Crystals with the fcc structure and their density and lattice parameter a

This table collects density and lattice parameter a for 11 crystals with the fcc structure, each calculated with revPBE+D3(BJ) in VASP.

| crystal | density (g/cm³) | a (Å) |
|---|---|---|
| Sb | 8.02 | 4.655 |
| Tc | 11.54 | 3.822 |
| Nb | 8.78 | 4.127 |
| Y | 4.58 | 5.054 |
| Be | 2.12 | 3.046 |
| Pt | 21.75 | 3.905 |
| Pd | 12.27 | 3.860 |
| Zn | 7.82 | 3.815 |
| Ti | 4.99 | 3.993 |
| Ag | 10.88 | 4.038 |
| Ni | 9.40 | 3.460 |

Of all entries, Pt has the highest density (21.75 g/cm³) and Be the lowest (2.12 g/cm³). No clear trend links lattice parameter a to density in this set.